# Films that contain cobalt compared by net spin moment per atom and surface energy

For 9 films that contain cobalt, the net spin moment per atom and surface energy given here were computed with PBEsol, using the unnamed plane-wave code.

```
crystal          crystal structure    film  net moment per atom (μB)  surface energy (J/m²)
FeCo2Ni4(11-20)               R-3m   4.9 Å                     1.310                   2.75
TiCo3(111)              Cu3Au type   8.2 Å                     0.735                   2.63
CoRh(001)                     C2/m   3.9 Å                     1.326                   2.61
MnGaCo2(110)               Heusler   8.0 Å                     1.078                   2.49
CoRu(001)                     Cmcm  11.7 Å                     0.389                   3.12
Co2Rh(10-10)                 P-3m1   8.9 Å                     1.260                   2.42
KMnCoAs2(100)                I-4m2   7.6 Å                     0.601                   1.00
Co6Cu(11-20)                  R-3m   4.9 Å                     1.469                   2.75
CoCu3(11-20)                  R-3m   6.2 Å                     0.421                   2.13
```

Within this table there is no discernible connection between the net spin moment per atom and the surface energy. At 1.469 μB, the net spin moment per atom of Co6Cu(11-20) is the largest listed, whereas that of CoRu(001), at 0.389 μB, is the smallest.